# Calculated net spin moment per atom, band gap on the k-point mesh and formation energy for crystals of three elements

For 15 crystals of three elements the net spin moment per atom, band gap on the k-point mesh and formation energy were computed with PBE+U, using VASP, and the results are listed below. A gap below 0.1 eV counts as zero.

```
crystal    structure  net moment per atom (μB)  gap on the k-point mesh (eV)  formation energy (eV/atom)
Eu3ReB7         Cmcm                     1.870                           0.0                       -0.10
GdRe4P12        Im-3                     0.403                           0.0                       -0.32
Gd2InRu       P6_3cm                     3.630                           0.0                       -0.32
LaEuAu7         R-3m                     0.807                           0.0                       -0.51
Gd4PtPb        F-43m                     5.036                           0.0                       -0.60
Gd2Pd2Pb      P4/mbm                     2.932                           0.0                       -0.79
Mn2Tl14O9         P3                     0.000                           1.1                       -0.92
Tl2CoO4         Cmcm                     0.431                           0.0                       -1.07
CsCo2O3         C2/m                     0.167                           0.6                       -1.31
MgCo4O5         P3m1                     0.000                           1.1                       -1.62
K2Mn6O13        C2/m                     0.857                           0.0                       -1.79
Li14Fe2O9         P1                     0.320                           2.6                       -1.97
V2Mn2O7         C2/m                     0.909                           1.3                       -2.32
VAgF4           C2/c                     0.333                           2.0                       -2.56
Ca5V3O12         P-1                     0.050                           1.1                       -2.94
```

- The highest formation energy in the table belongs to Eu3ReB7 (-0.10 eV/atom), and the lowest to Ca5V3O12 (-2.94 eV/atom).
- The formation energy and the band gap on the k-point mesh broadly run in opposite directions here. A higher formation energy usually means a smaller band gap on the k-point mesh, though not in every case.
- The trend does not hold everywhere. Mn2Tl14O9 has a higher formation energy than K2Mn6O13 (-0.92 eV/atom vs. -1.79 eV/atom), and still its band gap on the k-point mesh (1.1 eV) is larger than that of K2Mn6O13 (0.0 eV).
- The mean formation energy is -2.61 eV/atom for the 3 crystals that contain vanadium and -0.94 eV/atom for all the others.